## Crystals of space group Pmmm and their density of states near the Fermi level and Fermi velocity

Listed below are 11 crystals of space group Pmmm together with their density of states near the Fermi level and Fermi velocity. These values were obtained from calculations with PBE performed in CP2K 2026.2. The atomic positions and cell shapes were taken from an earlier relaxation with PBEsol. Values of the mean atomic mass were taken from the chemical formula and did not come from the calculations.

```
crystal   mean atomic mass (u)  DOS within 0.2 eV of the Fermi level (states/eV per atom)  mean Fermi velocity (×10⁵ m/s)
Zn2PdPt                 108.06                                                      0.196                            10.5
Fe2NiPt                  91.37                                                      0.593                             4.4
ZrTaSi2                  82.09                                                      0.531                             5.8
Cu3Pd                    74.26                                                      0.301                             8.0
ScZrGa2                  68.91                                                      0.785                             3.5
ZrHfSi2                  81.47                                                      0.435                             4.5
HfTaSi2                 103.90                                                      0.505                             6.0
Ta2AlGa                 114.65                                                      0.388                             5.8
FeNiPdRh                 80.97                                                      0.706                             3.8
CoNiRu2                  79.94                                                      1.171                             3.8
ScVAl2                   37.47                                                      0.820                             2.8
```

On the whole, the density of states near the Fermi level decreased as the Fermi velocity increased, so that crystals with a higher Fermi velocity mostly had a lower density of states near the Fermi level. An exception to this tendency was ZrTaSi2: its Fermi velocity was higher than that of ZrHfSi2 (5.8 ×10⁵ m/s against 4.5 ×10⁵ m/s), yet its density of states near the Fermi level was higher (0.531 states/eV per atom against 0.435 states/eV per atom). Among the crystals in the table, 3 contain nickel. Their mean density of states near the Fermi level was 0.823 states/eV per atom, while that of the others was 0.495 states/eV per atom.